# Table of density of states near the Fermi level and surface energy for films with (010) faces that contain carbon

Below are 11 films with (010) faces that contain carbon. For each, the density of states near the Fermi level and surface energy were calculated with PBEsol, using VASP 6.6.1.

```
crystal         crystal structure    film  DOS within 0.2 eV of the Fermi level (states/eV per atom)  surface energy (J/m²)
HfTa2C3(010)                 Immm   9.0 Å                                                      0.187                  1.794
ZrHf2CN2(010)                Imm2   9.1 Å                                                      0.216                  1.724
Ta4VC5(010)                  Immm   8.8 Å                                                      0.391                  1.718
Ta2VC3(010)                  C2/c  13.9 Å                                                      0.420                  3.353
Ti2VCN2(010)                 Immm   6.2 Å                                                      0.423                  1.536
ZrTaC2(010)                  C2/m   4.8 Å                                                      0.439                  3.665
Ta2MoCN2(010)                Amm2  13.6 Å                                                      0.492                  3.643
TaWC2(010)                   C2/m   4.7 Å                                                      0.543                  3.175
Ta2Nb2CN3(010)               C2/m   6.0 Å                                                      0.609                  3.088
Ti2Al2CN(010)                Imm2   6.2 Å                                                      0.627                  1.374
HfTiC(010)                   Cmmm  11.5 Å                                                      0.686                  2.696
```

The table gives no sign of a clear link between the density of states near the Fermi level and the surface energy. On average, the density of states near the Fermi level is 0.579 states/eV per atom for the 3 crystals that contain titanium, and 0.412 states/eV per atom for the rest. At the top of the range lies HfTiC(010), with a density of states near the Fermi level of 0.686 states/eV per atom. At the bottom lies HfTa2C3(010), with 0.187 states/eV per atom.